Computed volume per atom, lattice parameter b and density for crystals of space group Pmm2 that contain selenium

This table gives calculated volume per atom, lattice parameter b and density for 9 crystals of space group Pmm2 that contain selenium. The calculations used revTPSS and were run in VASP.

| crystal | volume per atom (Å³) | b (Å) | density (g/cm³) |
|---|---|---|---|
| TiPbSeO2 | 17.7 | 5.048 | 6.881 |
| ZnHgTeSe | 28.6 | 4.340 | 6.869 |
| HgPbTeSe | 38.0 | 4.874 | 6.714 |
| CdHgTeSe | 32.4 | 4.520 | 6.652 |
| MgHgTeSe | 31.3 | 4.499 | 5.716 |
| TiSnSeO2 | 17.2 | 5.078 | 5.362 |
| NaLiSb2Se4 | 24.3 | 5.736 | 5.035 |
| TiGeSeO2 | 15.5 | 5.164 | 4.957 |
| SrTiSeO2 | 17.8 | 4.922 | 4.596 |

Crystals with a larger volume per atom generally have a smaller lattice parameter b. Compared with ZnHgTeSe, HgPbTeSe has a larger volume per atom (38.0 Å³ versus 28.6 Å³) but a larger lattice parameter b (4.874 Å versus 4.340 Å), contrary to the general pattern.

In the series TiGeSeO2 5.164 Å, TiSnSeO2 5.078 Å, TiPbSeO2 5.048 Å, where one element is replaced by the next one down in the same group, the lattice parameter b falls at each step. At 5.736 Å, NaLiSb2Se4 has the largest lattice parameter b in the table, and ZnHgTeSe, at 4.340 Å, has the smallest. The 4 crystals that contain tellurium have a mean lattice parameter b of 4.558 Å, compared with 5.190 Å for the rest.